### Lattice parameter c and band gap of crystals of space group C2 that contain oxygen

The table lists the lattice parameter c and band gap of 7 crystals of space group C2 that contain oxygen, as calculated with vdW-DF-cx in SIESTA.

<table>
<tr><th>crystal</th><th>c (Å)</th><th>band gap (eV)</th></tr>
<tr><td>LuScSi2O7</td><td>4.6913</td><td>4.790</td></tr>
<tr><td>GeC2O6</td><td>4.9025</td><td>3.871</td></tr>
<tr><td>Li4ZrTiO6</td><td>5.2054</td><td>2.935</td></tr>
<tr><td>LaYAg2W4O16</td><td>7.2752</td><td>2.698</td></tr>
<tr><td>BaCa3Pd2O6</td><td>5.2518</td><td>0.459</td></tr>
<tr><td>Ba3CaPd2O6</td><td>5.4883</td><td>0.430</td></tr>
<tr><td>Na4IrRuO6</td><td>5.6073</td><td>0.148</td></tr>
</table>

Crystals with a larger lattice parameter c tend to have a smaller band gap. An exception is formed by LaYAg2W4O16 and Ba3CaPd2O6: LaYAg2W4O16 has the larger lattice parameter c (7.2752 Å against 5.4883 Å), yet its band gap is larger (2.698 eV against 0.430 eV). Although the lattice parameter c is almost equal for Li4ZrTiO6 (5.2054 Å) and BaCa3Pd2O6 (5.2518 Å), the band gap differs markedly, being 2.935 eV and 0.459 eV respectively.